## Properties of crystals that contain silicon: density and mean nearest-neighbour distance

For 9 crystals that contain silicon, the density and mean nearest-neighbour distance were computed with PBE+rVV10L using VASP 6.6.1, and the results are given in the table. No calculation is involved in the mean atomic mass, which is obtained from the formula of each crystal.

| crystal | structure | mean atomic mass (u) | density (g/cm³) | mean nearest-neighbour distance (Å) |
|---|---|---|---|---|
| TaWMo2Si8 | Cmm2 | 65 | 7.8 | 2.62 |
| Si2Sn | P3m1 | 58 | 3.9 | 2.46 |
| Si4Ge4PbC | R3m | 62 | 4.9 | 2.32 |
| CaAlSi | P-6m2 | 32 | 2.4 | 2.70 |
| HfSi5N8 | I-4 | 31 | 4.8 | 1.76 |
| Ta3Si | Pm-3n | 143 | 14.2 | 2.63 |
| V3Si | Pm-3n | 45 | 5.8 | 2.41 |
| TiSiO4 | F-43m | 23 | 1.9 | 1.66 |
| Si5GeN8 | F-43m | 23 | 4.5 | 1.84 |

The largest mean nearest-neighbour distance belongs to CaAlSi (2.70 Å), the smallest to TiSiO4 (1.66 Å). There is a general tendency for the mean atomic mass to be higher when the mean nearest-neighbour distance is larger. Against this tendency, the mean atomic mass of CaAlSi is lower than that of Si4Ge4PbC, 32 u as opposed to 62 u, even though CaAlSi has the larger mean nearest-neighbour distance of the two (2.70 Å as opposed to 2.32 Å). A similar mean nearest-neighbour distance, 2.62 Å for TaWMo2Si8 and 2.63 Å for Ta3Si, does not imply a similar mean atomic mass here, since the values are 65 u and 143 u.